For 16 crystals of three elements we ran PBEsol calculations in GPAW. The table shows the resulting longitudinal speed of sound, Debye temperature and effective hole mass.

```
crystal	structure	longitudinal speed of sound (km/s)	elastic Debye temperature (K)	hole mass (mₑ)
Cs2IBr	P4/mmm	2.16	102	0.746
Cd3Te2Se	Imm2	3.34	169	0.125
CsAlS2	C2/c	3.03	178	1.815
Cu4Br3Cl	P-43m	3.72	183	0.430
KPO3	R3m	2.93	192	2.924
RbNaS3	Cmc2_1	3.50	216	2.601
AlAgSe2	I-42d	4.13	219	0.326
Al2GaSb3	I-4m2	4.47	272	0.127
Al2SbAs	Pmn2_1	5.15	324	0.335
RuTeSe	Pmn2_1	5.32	371	0.496
TaAgO3	cubic perovskite	6.16	458	1.595
Al3AsP2	Imm2	7.03	468	0.307
Si2P2S	Cmc2_1	6.01	469	0.425
Al6AsP5	Cm	7.44	498	0.325
HfGeO4	Cmmm	7.00	570	1.675
SiGeO4	Cmmm	9.69	905	1.268
```

Among these crystals, KPO3 has the largest effective hole mass (2.924 mₑ) and Cd3Te2Se the smallest (0.125 mₑ). Knowing the effective hole mass of one of these crystals tells you little about its longitudinal speed of sound. AlAgSe2 and Al6AsP5 almost match in effective hole mass, at 0.326 mₑ and 0.325 mₑ, but differ clearly in longitudinal speed of sound, at 4.13 km/s and 7.44 km/s.